Table of minimum direct gap and ionisation energy for films with (11-20) faces

We calculated the minimum direct gap and ionisation energy of 11 films with (11-20) faces with PBE, using GPAW 26.7.0. The results are listed below.

| crystal | crystal structure | film | minimum direct gap (eV) | ionisation energy (eV) |
|---|---|---|---|---|
| SiGe(11-20) | R-3m | 9.9 Å, H-capped | 0.967 | 4.57 |
| CaCuP(11-20) | P6_3/mmc | 8.1 Å | 0.728 | 3.68 |
| AlB2AsP2(11-20) | P3m1 | 7.0 Å | 0.781 | 5.26 |
| GaInAsP(11-20) | R3m | 4.1 Å | 1.979 | 5.25 |
| SrSnSe2(11-20) | R-3m | 4.4 Å | 2.053 | 4.46 |
| Sr4HN2F(11-20) | – | 8 Å, H at the surface | 0.925 | 2.39 |
| Al3Ga2SbAs4(11-20) | R3m | 4.1 Å | 1.803 | 5.38 |
| BiSb(11-20) | R3m | 11.2 Å | 0.296 | 4.43 |
| Zn4TeSe2S(11-20) | P3m1 | 6.1 Å | 2.105 | 5.72 |
| LiHF2(11-20) | R-3m | 4.6 Å | 7.177 | 7.98 |
| ZnTe(11-20) | wurtzite | 6.5 Å | 2.169 | 5.49 |

The minimum direct gap is largest for LiHF2(11-20), at 7.177 eV, and smallest for BiSb(11-20), at 0.296 eV. The ionisation energy and the minimum direct gap tend to rise together: a higher ionisation energy usually comes with a larger minimum direct gap. AlB2AsP2(11-20) and SrSnSe2(11-20) run counter to this tendency. The ionisation energy of AlB2AsP2(11-20) (5.26 eV) exceeds that of SrSnSe2(11-20) (4.46 eV), whereas the minimum direct gap of AlB2AsP2(11-20) (0.781 eV) is smaller than that of SrSnSe2(11-20) (2.053 eV).